Calculation of formation energy and band gap for crystals of space group Pnma that contain gallium

In the table, calculated values of the formation energy and band gap are given for 9 crystals of space group Pnma that contain gallium. The calculations were performed with VASP 6.6.1 at the PBEsol level.

| crystal | formation energy (eV/atom) | band gap (eV) |
|---|---|---|
| ScGaO3 | -2.76 | 4.349 |
| LuGaO3 | -2.80 | 3.849 |
| BaGaBO4 | -2.52 | 3.750 |
| GaPO4 | -2.18 | 3.749 |
| SrGaBO4 | -2.55 | 3.674 |
| LaGaO3 | -2.82 | 3.662 |
| ThGa | -0.54 | 0.000 |
| GaPd2 | -0.66 | 0.000 |
| SrGaIn | -0.49 | 0.000 |

Crystals with a higher formation energy tend to have a smaller band gap. BaGaBO4 goes against this: its formation energy is higher than that of LaGaO3 (-2.52 eV/atom against -2.82 eV/atom), yet its band gap is larger (3.750 eV against 3.662 eV). When the crystals are divided according to whether they contain oxygen, mean formation energies of -2.60 eV/atom (for the 6 that do) and -0.56 eV/atom (for the others) are found. Of all entries, SrGaIn has the highest formation energy and LaGaO3 the lowest, with -0.49 eV/atom and -2.82 eV/atom respectively.

As a rule, smaller band gaps are calculated with PBEsol than are measured.